Table of effective electron mass and minimum direct gap for crystals that contain hafnium

For 13 crystals that contain hafnium, the effective electron mass and minimum direct gap were calculated with optB88-vdW in SIESTA. The results are listed in the table below. Structural relaxation preceded the calculations and was done with r2SCAN. The mean atomic mass is obtained from the formula alone and is not an outcome of the calculations.

| crystal | electron mass (mₑ) | mean atomic mass (u) | minimum direct gap (eV) |
|---|---|---|---|
| HfSi2GeO8 (P3) | 0.925 | 36 | 4.8 |
| HfTi3O8 (P-42m) | 1.941 | 38 | 2.5 |
| SrHfAl2O6 (R32) | 0.697 | 42 | 3.8 |
| HfGe3O8 (P-42m) | 0.302 | 44 | 1.9 |
| MgHfO3 (P4mm) | 0.405 | 50 | 2.6 |
| HfSn3O8 (P-42m) | 0.242 | 55 | 1.8 |
| Ba3HfTi2O9 (Amm2) | 0.854 | 55 | 2.9 |
| ZrHfO4 (I4_1/a) | 0.850 | 56 | 4.3 |
| HfGeO3 (cubic perovskite) | 0.288 | 60 | 1.9 |
| SrHfO3 (cubic perovskite) | 0.469 | 63 | 4.0 |
| Sr2HfPbO6 (Fm-3m) | 0.328 | 66 | 2.5 |
| HfSnO3 (cubic perovskite) | 0.257 | 69 | 1.9 |
| HfPbO3 (cubic perovskite) | 0.277 | 87 | 2.5 |

As a rule, a larger minimum direct gap goes with a larger effective electron mass, though not in every case. Compare SrHfO3 (minimum direct gap 4.0 eV, effective electron mass 0.469 mₑ) with HfTi3O8 (minimum direct gap 2.5 eV, effective electron mass 1.941 mₑ). The minimum direct gap is larger for SrHfO3, but the effective electron mass is smaller, contrary to the tendency. In the series HfGeO3 0.288 mₑ, HfSnO3 0.257 mₑ, HfPbO3 0.277 mₑ, one element moves down its group at each step, but the effective electron mass does not change in one direction throughout. The effective electron mass ranges from 0.242 mₑ for HfSn3O8 to 1.941 mₑ for HfTi3O8. Such calculations leave open whether all these crystals can be made. Several of them exist only on paper.